This table holds electron affinity, ionisation energy and net spin moment per atom of 6 films that contain oxygen. None of it is measured. I calculated everything with r2SCAN in the unnamed plane-wave code. I relaxed all crystal structures with PBEsol before these calculations.

| crystal | crystal structure | film | electron affinity (eV) | ionisation energy (eV) | net moment per atom (μB) |
|---|---|---|---|---|---|
| TiNiO3(0001) | R-3 | 9.0 Å | 6.3 | 7.7 | 0.400 |
| TiCrO4(100) | Pmn2_1 | 7.3 Å | 5.9 | 6.1 | 0.333 |
| NbVO4(110) | I4_1md | 4.7 Å | 4.9 | 5.5 | 0.333 |
| SrNiO2(001) | Cmcm | 7.4 Å | 2.6 | 3.2 | 0.250 |
| Zn2CuPbO4(110) | – | 8 Å, Pb at the surface | 4.4 | 4.8 | 0.125 |
| MgZn2CuO4(110) | – | 8 Å, Mg at the surface | 3.5 | 4.9 | 0.125 |

The net spin moment per atom and the ionisation energy tend to rise together in this table. SrNiO2(001) and MgZn2CuO4(110) go against this. SrNiO2(001) has the larger net spin moment per atom (0.250 μB against 0.125 μB), yet its ionisation energy is lower: 3.2 eV against 4.9 eV.